Mean nearest-neighbour distance, longitudinal speed of sound and Poisson's ratio, computed for crystals that contain strontium

So what's in the table: 14 crystals that contain strontium, with mean nearest-neighbour distance, longitudinal speed of sound and Poisson's ratio for each, worked out using PBEsol in VASP 6.6.1.

```
crystal            structure  mean nearest-neighbour distance (Å)  longitudinal speed of sound (km/s)  Poisson's ratio
SrNbO3      cubic perovskite                                2.176                                7.21             0.30
Sr3CaZn2N4              Amm2                                2.084                                5.28             0.28
SrCa3Zn2N4              Amm2                                2.056                                5.95             0.28
Cs5Sr2Sb3             I4/mmm                                3.678                                2.52             0.26
SrS2                  I4/mcm                                2.424                                5.13             0.26
SrZrO3      cubic perovskite                                2.238                                7.38             0.26
BaSr               CsCl type                                4.149                                2.35             0.26
SrCrO3      cubic perovskite                                2.049                                7.74             0.26
BaSr5H3N3               P31m                                2.581                                4.05             0.25
Sr2ZrTiO6               P4/m                                2.110                                7.55             0.24
Sr4Te3S                Pm-3m                                3.241                                3.88             0.24
BaSrH4                P4/mmm                                2.581                                4.23             0.24
Sr2FeH6                Fm-3m                                1.827                                5.05             0.23
BaSr3Li4P4              C2/m                                2.746                                5.26             0.19
```

Longitudinal speed of sound and mean nearest-neighbour distance mostly pull in opposite directions in this table. SrZrO3 and Sr2FeH6 don't follow the trend. The longitudinal speed of sound of SrZrO3 is 7.38 km/s, that of Sr2FeH6 5.05 km/s, yet SrZrO3 has the larger mean nearest-neighbour distance: 2.238 Å against 1.827 Å. Of all the crystals listed, BaSr comes out with the largest mean nearest-neighbour distance, 4.149 Å, while Sr2FeH6 has the smallest, 1.827 Å.